## Crystals of three elements: mean nearest-neighbour distance and density

The table below lists the mean nearest-neighbour distance and density of 11 crystals of three elements, as calculated with PET-MAD-S 1.6 in UPET 0.3.1. The mean atomic mass is given for reference. It is determined by the formula rather than by the calculations.

| crystal | mean nearest-neighbour distance (Å) | density (g/cm³) | mean atomic mass (u) |
|---|---|---|---|
| Y3Si6N11 (P4bm) | 1.811 | 4.13 | 29 |
| TaGaO4 (I4_1/amd) | 1.839 | 7.88 | 52 |
| LiWO3 (R-3c) | 1.959 | 7.68 | 48 |
| KBrF4 (I4/mcm) | 2.053 | 3.09 | 32 |
| SrSb2O6 (P-31m) | 2.061 | 5.40 | 47 |
| Sc3BN4 (R-3m) | 2.124 | 4.24 | 25 |
| TaNb2C3 (R32) | 2.265 | 9.57 | 67 |
| Cd4SeS3 (Pm) | 2.556 | 4.96 | 78 |
| GaAuTe2 (I-42d) | 2.672 | 7.21 | 130 |
| Y5Si3C (P6_3/mcm) | 2.785 | 4.45 | 60 |
| MgSnSe2 (P-6m2) | 2.789 | 4.27 | 75 |

Among these crystals, MgSnSe2 has the largest mean nearest-neighbour distance and Y3Si6N11 the smallest. A general tendency may be observed here: the larger the mean nearest-neighbour distance, the higher, as a rule, the mean atomic mass. One exception is Sc3BN4. Its mean nearest-neighbour distance of 2.124 Å exceeds the 1.839 Å of TaGaO4, while its mean atomic mass, at 25 u, is lower than that of TaGaO4, at 52 u.